The table below lists the surface energy and minimum direct gap of 17 films with (001) faces. All values were calculated with PBEsol in GPAW.

```
crystal,crystal structure,film,surface energy (J/m²),minimum direct gap (eV)
AlHO2(001),Pa-3,9.5 Å,0.93,4.3
CsI(001),rock salt,11.4 Å,0.08,3.9
SiGeO4(001),C2,12.7 Å,1.36,2.9
ScInO3(001),C2/m,13.1 Å,0.82,2.8
ZnSiO3(001),C2/m,22.1 Å,0.78,2.7
ZrO2(001),P4_2/mnm,4.8 Å,2.19,2.5
SrO(001),rock salt,7.7 Å,0.59,2.5
Sc2TaNbO8(001),Immm,3.4 Å,0.98,2.3
Na4ZnCdS4(001),I222,5.4 Å,0.31,2.3
ZnO(001),rock salt,6.4 Å,0.79,2.2
Na2S(001),Pnma,16.6 Å,0.41,1.9
BaSe(001),rock salt,13.1 Å,0.33,1.8
TiO2(001),P4_2/mnm,4.4 Å,2.10,1.5
CdSnO3(001),C2/m,14.1 Å,0.99,1.0
InSe(001),Pnnm,10.3 Å,0.50,0.6
PbS(001),rock salt,14.7 Å,0.26,0.6
OsSe2(001),Pa-3,5.9 Å,1.33,0.2
```

The minimum direct gap and the surface energy show no clear connection in these results. Taking the mean minimum direct gap over the 3 crystals that contain selenium gives 0.9 eV. For the remaining crystals, the mean is 2.4 eV. Of all the crystals in the table, AlHO2(001) has the largest minimum direct gap, at 4.3 eV, and OsSe2(001) has the smallest minimum direct gap, at 0.2 eV.